The table lists maximum gap near the Fermi level and distance to the site's neighbours for 8 selenium-doped crystals, calculated at the HSE06 level with the unnamed plane-wave code.

```
crystal  crystal structure                      defect  max. gap near the Fermi level (eV)  mean distance to neighbours (Å)
Y2O3                  Ia-3  Se-doped, cell of 40 atoms                                 4.4                             2.67
ZnS                 P6_3mc  Se-doped, cell of 36 atoms                                 2.2                             2.64
SrBi2O6              P-31m  Se-doped, cell of 27 atoms                                 1.6                             2.61
ZnGeP2               I-42d  Se-doped, cell of 32 atoms                                 1.3                             2.52
TiO2              P4_2/mnm  Se-doped, cell of 48 atoms                                 2.6                             2.42
ZnO            zinc blende  Se-doped, cell of 32 atoms                                 2.0                             2.35
SrTiO3              I4/mcm  Se-doped, cell of 40 atoms                                 2.9                             2.34
Mg2PN3              Cmc2_1  Se-doped, cell of 36 atoms                                 2.9                             2.22
```

In this set, distances to the site's neighbours and maximum gaps near the Fermi level vary without any clear connection. The mean maximum gap near the Fermi level is 1.8 eV for the 3 crystals that contain zinc and 2.9 eV for all others.